The table below lists the electron affinity, mean nearest-neighbour distance, ionisation energy and band gap I have calculated so far for 12 films with (100) faces that contain oxygen, using LDA in the unnamed code.

| crystal | crystal structure | film | electron affinity (eV) | mean nearest-neighbour distance (Å) | ionisation energy (eV) | band gap (eV) |
|---|---|---|---|---|---|---|
| Bi2SeO2(100) | I4/mmm | 3.9 Å | 3.68 | 2.2517 | 5.2 | 1.5 |
| ZrTi3O8(100) | Cmmm | 9.7 Å | 6.06 | 1.8787 | 7.6 | 1.6 |
| YBiTeO2(100) | I4mm | 3.9 Å | 3.07 | 2.2879 | 4.7 | 1.6 |
| CeO2(100) | I4_1/amd | 8.5 Å | 3.79 | 2.1271 | 5.5 | 1.7 |
| BaBiClO2(100) | Cmcm | 11.6 Å | 4.43 | 2.4025 | 6.2 | 1.8 |
| ZrSi3O8(100) | Cmmm | 8.9 Å | 5.08 | 1.7571 | 7.0 | 2.0 |
| TiO2(100) | C2/m | 17.3 Å | 4.99 | 1.8296 | 7.8 | 2.8 |
| Sr2HfSnO6(100) | I4/m | 11.3 Å | 3.56 | 2.0959 | 6.4 | 2.8 |
| SiGeN2O(100) | P2_1 | 4.8 Å | 4.31 | 1.6441 | 7.1 | 2.8 |
| Sr2ZrTiO6(100) | I4/m | 11.1 Å | 3.42 | 2.0265 | 6.5 | 3.1 |
| HfO2(100) | P4_2/nmc | 7.1 Å | 2.41 | 1.9907 | 6.1 | 3.7 |
| SiO2(100) | rutile | 8.4 Å | 4.10 | 1.7211 | 8.9 | 4.8 |

Broadly, a crystal with a higher ionisation energy has a smaller mean nearest-neighbour distance in these results. I note an exception in ZrTi3O8(100) compared with ZrSi3O8(100): its ionisation energy is higher (7.6 eV versus 7.0 eV), while its mean nearest-neighbour distance is larger (1.8787 Å versus 1.7571 Å). BaBiClO2(100) comes out with the largest mean nearest-neighbour distance in the table, 2.4025 Å, while the smallest mean nearest-neighbour distance, 1.6441 Å, belongs to SiGeN2O(100).